Results for crystals with the rock-salt structure: density of states near the Fermi level and maximum atomic spin moment

The table lists density of states near the Fermi level and maximum atomic spin moment for 9 crystals with the rock-salt structure, calculated with PBE in Elk. The calculations start from structures that had previously been relaxed with PBEsol.

| crystal | DOS within 0.2 eV of the Fermi level (states/eV per atom) | max. spin moment of an atom (μB) |
|---|---|---|
| GdAs | 0.10 | 6.9 |
| GdP | 0.10 | 6.9 |
| MnS | 0.60 | 3.9 |
| CoH | 0.61 | 1.2 |
| MnN | 0.61 | 2.4 |
| NiO | 0.66 | 1.3 |
| GdS | 0.84 | 6.8 |
| CrN | 1.22 | 1.9 |
| CeTe | 3.87 | 0.8 |

As a rule, though not without exceptions, the density of states near the Fermi level is lower for crystals whose maximum atomic spin moment is larger. The tendency does not hold for GdS and CoH. Although the maximum atomic spin moment of GdS is larger (6.8 μB compared with 1.2 μB), its density of states near the Fermi level of 0.84 states/eV per atom is higher than the 0.61 states/eV per atom of CoH.